Calculated net spin moment per atom and density of states near the Fermi level of crystals of two elements

Below are net spin moment per atom and density of states near the Fermi level of 7 crystals of two elements, calculated with MS2 using GPAW. The calculations start from structures already relaxed with PBEsol.

```json
[
  {"crystal": "CrSe", "structure": "NiAs type", "net moment per atom (μB)": 1.68, "DOS within 0.2 eV of the Fermi level (states/eV per atom)": 0.6},
  {"crystal": "Fe3Pt", "structure": "Cu3Au type", "net moment per atom (μB)": 2.18, "DOS within 0.2 eV of the Fermi level (states/eV per atom)": 1.0},
  {"crystal": "CoPd", "structure": "Pmma", "net moment per atom (μB)": 1.14, "DOS within 0.2 eV of the Fermi level (states/eV per atom)": 0.6},
  {"crystal": "CoPt", "structure": "CsCl type", "net moment per atom (μB)": 1.17, "DOS within 0.2 eV of the Fermi level (states/eV per atom)": 2.0},
  {"crystal": "Fe3Ge", "structure": "Cu3Au type", "net moment per atom (μB)": 1.59, "DOS within 0.2 eV of the Fermi level (states/eV per atom)": 0.5},
  {"crystal": "CoPt", "structure": "P4/mmm", "net moment per atom (μB)": 1.10, "DOS within 0.2 eV of the Fermi level (states/eV per atom)": 0.7},
  {"crystal": "AlCo", "structure": "R-3m", "net moment per atom (μB)": 0.65, "DOS within 0.2 eV of the Fermi level (states/eV per atom)": 0.6}
]
```

Net spin moment per atom does not follow density of states near the Fermi level in any clear way here. Averaged over the 4 crystals that contain cobalt, the net spin moment per atom is 1.01 μB. The remaining crystals average 1.82 μB. Net spin moment per atom ranges from 0.65 μB for AlCo up to 2.18 μB for Fe3Pt.